Calculations with rVV10 in the unnamed plane-wave code supply the density, formation energy and volume per atom of 12 crystals that contain tantalum, and the table collects the results.

\begin{tabular}{lrrr}
\hline
crystal & density (g/cm³) & formation energy (eV/atom) & volume per atom (Å³) \\
\hline
Ta3WTe6Se2 (P3m1) & 8.61 & -0.261 & 26.530 \\
TaPtTe4 (P2/m) & 8.57 & -0.184 & 28.629 \\
Ta3WTe4Se4 (P3m1) & 8.54 & -0.369 & 25.158 \\
Ta3WTe3Se5 (P3m1) & 8.52 & -0.454 & 24.419 \\
Ta2W2Te5S3 (P3m1) & 8.42 & -0.364 & 24.051 \\
Ta2W2Te4SeS3 (P3m1) & 8.39 & -0.425 & 23.341 \\
Ta2WTe2Se2S2 (P3m1) & 8.06 & -0.519 & 23.405 \\
Ta2W2Se5S3 (P3m1) & 8.02 & -0.730 & 21.054 \\
Hf3TaTeSe7 (P3m1) & 7.55 & -1.045 & 25.605 \\
TaFeSe2S2 (P-6m2) & 6.42 & -0.666 & 19.792 \\
TaNbMo2S8 (Pm) & 5.22 & -1.060 & 19.145 \\
Zr2TaS6 (C2/m) & 4.68 & -1.492 & 21.904 \\
\hline
\end{tabular}

A general trend links the two properties, in that a larger volume per atom usually comes with a higher density. A counterexample is provided by Hf3TaTeSe7, whose volume per atom of 25.605 Å³ is larger than the 24.051 Å³ of Ta2W2Te5S3, while its density (7.55 g/cm³) is nevertheless lower than the 8.42 g/cm³ of Ta2W2Te5S3. The same reversal appears when Zr2TaS6 is compared with TaFeSe2S2. The volume per atom of Zr2TaS6, 21.904 Å³, is larger than that of TaFeSe2S2, 19.792 Å³, whereas the density of Zr2TaS6 is lower, at 4.68 g/cm³ against 6.42 g/cm³. The relation used throughout is simple: density is the mean atomic mass divided by the volume per atom. Expressing the mass in u and the volume in Å³, we multiply by 1.6605 to arrive at g/cm³.

Calculations like these leave open whether every crystal listed here can be made. Some of them exist only on paper.